### The formation energy and net spin moment per atom of crystals that contain manganese

Using the unnamed code, the formation energy and net spin moment per atom of 10 crystals that contain manganese were calculated with PBE. The results are set out in the table below.

| crystal | structure | formation energy (eV/atom) | net moment per atom (μB) |
|---|---|---|---|
| LaMnO3 | R-3c | −2.621 | 0.80 |
| CaMnO2 | I4_1/amd | −2.077 | 0.00 |
| Ba2MnHgS4 | P4/mmm | −1.220 | 0.53 |
| Nb5Mn5Si6 | P31m | −0.421 | 0.58 |
| Mn3TeS2 | P3m1 | −0.314 | 2.43 |
| MnFe2Pd7Pt2 | Pmm2 | −0.173 | 1.10 |
| Mn2CoNi12Pt | I4/mmm | −0.058 | 1.02 |
| MnNi3 | P4/mmm | 0.021 | 0.81 |
| MnFe3 | P4/mmm | 0.045 | 1.84 |
| MnFe5CoNi | P4/mmm | 0.051 | 2.02 |

On the whole, the net spin moment per atom is larger where the formation energy is higher, though the tendency is not without exceptions. Compare MnNi3 with Mn3TeS2. The formation energy of MnNi3 is 0.021 eV/atom, that of Mn3TeS2 −0.314 eV/atom, and yet the net spin moment per atom of MnNi3 (0.81 μB) is smaller than that of Mn3TeS2 (2.43 μB). Ba2MnHgS4 and LaMnO3 also run against the tendency. Although the formation energy of Ba2MnHgS4 is higher (−1.220 eV/atom, compared with −2.621 eV/atom for LaMnO3), its net spin moment per atom is smaller, at 0.53 μB as opposed to 0.80 μB.